# Volume per atom, band gap and effective hole mass of crystals of two elements

We calculated the volume per atom, band gap and effective hole mass for 8 crystals of two elements, using SCAN in GPAW 26.7.0, and collected the results in the table that follows. The mean atomic mass is just the formula worked out, not something the calculations produce.

| crystal | structure | volume per atom (Å³) | band gap (eV) | mean atomic mass (u) | hole mass (mₑ) |
|---|---|---|---|---|---|
| KI | rock salt | 43.861 | 4.59 | 83 | 1.1 |
| RbI | CsCl type | 43.057 | 4.11 | 106 | 0.9 |
| Rb3Sb | Fm-3m | 42.698 | 1.00 | 95 | 1.0 |
| CdSe | zinc blende | 28.485 | 0.95 | 96 | 0.2 |
| SiSn | zinc blende | 27.010 | 0.74 | 73 | 0.1 |
| CaS | rock salt | 23.025 | 2.82 | 36 | 0.5 |
| TlF | rock salt | 21.228 | 2.25 | 112 | 0.5 |
| SrF2 | fluorite | 16.109 | 7.51 | 42 | 2.3 |

If you run down the column, SrF2 has the largest band gap at 7.51 eV, and SiSn has the smallest at 0.74 eV. There is a tendency here: where the band gap is larger, the effective hole mass is usually larger too. An exception is CaS: its band gap is larger than that of Rb3Sb (2.82 eV against 1.00 eV), yet its effective hole mass is smaller (0.5 mₑ against 1.0 mₑ).